### Crystals that contain nitrogen: effective hole mass, density, band gap and effective electron mass

Each row of the table is one of 8 crystals that contain nitrogen, and the columns give the effective hole mass, density, band gap and effective electron mass. All values come from calculations with PBE, run in VASP. Because PBE usually overestimates volumes slightly, the densities it gives are slightly lower than measured.

| crystal | structure | hole mass (mₑ) | density (g/cm³) | band gap (eV) | electron mass (mₑ) |
|---|---|---|---|---|---|
| Y2ScAl3N6 | Pmmm | 0.278 | 4.65 | 0.8 | 0.1 |
| Al2B4P5N | Cm | 0.398 | 2.84 | 1.0 | 0.4 |
| Sr2TaInN4 | C2/m | 0.474 | 7.56 | 0.5 | 0.3 |
| Sc4GaIn2N7 | Imm2 | 0.532 | 5.82 | 1.1 | 0.4 |
| Sc4GaInN6 | Pmmn | 0.538 | 5.37 | 1.0 | 0.4 |
| KLiZrN2 | P-4m2 | 1.136 | 3.07 | 2.0 | 0.6 |
| LaTaN2F2 | Cmc2_1 | 1.737 | 7.12 | 2.3 | 1.3 |
| Ti3N2O3 | Cmc2_1 | 1.799 | 3.88 | 1.8 | 1.4 |

- The effective hole mass ranges from 0.278 mₑ for Y2ScAl3N6 to 1.799 mₑ for Ti3N2O3.
- There is a tendency, with some exceptions, for the effective electron mass to be larger in crystals where the effective hole mass is larger.
- Compare Sr2TaInN4 with Al2B4P5N. Although Sr2TaInN4 has the larger effective hole mass (0.474 mₑ, against 0.398 mₑ for Al2B4P5N), its effective electron mass of 0.3 mₑ is smaller than the 0.4 mₑ of Al2B4P5N.
- The mean effective hole mass is 0.449 mₑ for the 3 crystals that contain scandium and 1.109 mₑ for all the others.